The substitution energy and maximum atomic spin moment of 12 point defects in crystals that contain nitrogen were calculated with PBEsol in VASP and are gathered in the table that follows.

```
crystal    crystal structure                      defect  substitution energy (eV)  max. spin moment of an atom (μB)
ScAlN2                  P3m1   O-doped, cell of 36 atoms                     -2.10                             0.078
ZnN2O6                  Pa-3  Ge-doped, cell of 36 atoms                     -0.42                             0.087
CrN                rock salt  Mo-doped, cell of 32 atoms                     -0.09                             2.171
VFeN2                  P-4m2  Cr-doped, cell of 32 atoms                      0.85                             1.057
NaSnN                 P6_3mc  In-doped, cell of 24 atoms                      0.95                             0.171
Ti2Nb2CN3               Pmmm   V-doped, cell of 32 atoms                      1.71                             1.040
Sc2GaInN4             P2_1/m  Cd-doped, cell of 32 atoms                      2.53                             0.113
CuCSN                 P6_3mc  Se-doped, cell of 32 atoms                      3.21                             0.277
GaAl3N4                   Cm  Cd-doped, cell of 32 atoms                      4.12                             0.180
AlBN2                   P3m1  Ge-doped, cell of 36 atoms                      4.80                             0.208
GaAlN2                   R3m  Cd-doped, cell of 28 atoms                      5.60                             0.225
Sc4AlN5                 R-3m  Hg-doped, cell of 40 atoms                      6.75                             0.125
```

Plotted against each other, the substitution energy and the maximum atomic spin moment of these crystals scatter without a clear trend. The defect energies are for neutral defects, where atoms are exchanged with the pure elements.